## Table of formation energy and mean nearest-neighbour distance for crystals of two elements

The table lists the formation energy and mean nearest-neighbour distance of 16 crystals of two elements, calculated with PET-OMat-S in UPET.

| crystal | structure | formation energy (eV/atom) | mean nearest-neighbour distance (Å) |
|---|---|---|---|
| SiC | Pnnm | 0.082 | 1.75 |
| MoN | wurtzite | -0.269 | 1.98 |
| CoNi3 | P6_3/mmc | 0.013 | 2.48 |
| SiSn | Ama2 | 0.187 | 2.51 |
| Ni2Rh | CdI2 type | 0.061 | 2.52 |
| NiIr | P4/mmm | 0.046 | 2.60 |
| Zn3Ge2 | P4/mbm | 0.208 | 2.67 |
| PdPt3 | Fm-3m | 0.048 | 2.73 |
| Ta2V | I4/mmm | 0.026 | 2.75 |
| AuW3 | Fm-3m | 0.527 | 2.78 |
| ThGa | Pnma | -0.526 | 2.89 |
| In2Pd | Immm | -0.272 | 2.90 |
| ZrTa | P4/mmm | 0.207 | 2.90 |
| BaGe | Cmcm | -0.607 | 3.08 |
| PbBi3 | Cm | 0.089 | 3.12 |
| Sc3Al | Cu3Au type | -0.245 | 3.13 |

Values of the mean nearest-neighbour distance range from 1.75 Å for SiC to 3.13 Å for Sc3Al. For the crystals listed, the formation energy shows no clear dependence on the mean nearest-neighbour distance. A similar mean nearest-neighbour distance does not imply a similar formation energy: ThGa and ZrTa, with 2.89 Å and 2.90 Å, have a formation energy of -0.526 eV/atom and 0.207 eV/atom, respectively.